We ran r2SCAN+rVV10 calculations in the unnamed code for 10 crystals that contain germanium, and the table gives their densities of states near the Fermi level. All structures used here come from a prior relaxation with rVV10. The mean atomic mass is fixed by the chemical formula rather than computed.

```
crystal       structure  DOS within 0.2 eV of the Fermi level (states/eV per atom)  mean atomic mass (u)
Ge2Pb2Te3Se3         Cm                                                       0.53                 117.9
Ge2Sn3             R-3m                                                       0.51                 100.3
In3Ge2             R-3m                                                       0.47                  97.9
Ga3Ge2             R-3m                                                       0.43                  70.9
Si3Ge2             R-3m                                                       0.40                  45.9
GePb2C2             R3m                                                       0.34                 102.2
CuGeSe2            P4mm                                                       0.32                  73.5
CuGeO2           P4/nmm                                                       0.26                  42.0
Si2GeC2             R3m                                                       0.17                  30.6
GeSn2C2             R3m                                                       0.11                  66.8
```

The mean atomic mass and the density of states near the Fermi level tend to rise together: a higher mean atomic mass usually comes with a higher density of states near the Fermi level. Compare GePb2C2 with In3Ge2. With 102.2 u, GePb2C2 has a higher mean atomic mass than In3Ge2 (97.9 u), and still its density of states near the Fermi level of 0.34 states/eV per atom is lower than that of In3Ge2, which is 0.47 states/eV per atom. CuGeSe2 and Si3Ge2 also go against the tendency. The mean atomic mass of CuGeSe2 is higher, at 73.5 u compared with 45.9 u for Si3Ge2, but its density of states near the Fermi level is lower, with 0.32 states/eV per atom against 0.40 states/eV per atom. No crystal here exceeds the density of states near the Fermi level of Ge2Pb2Te3Se3, which is 0.53 states/eV per atom, and none falls below that of GeSn2C2, which is 0.11 states/eV per atom.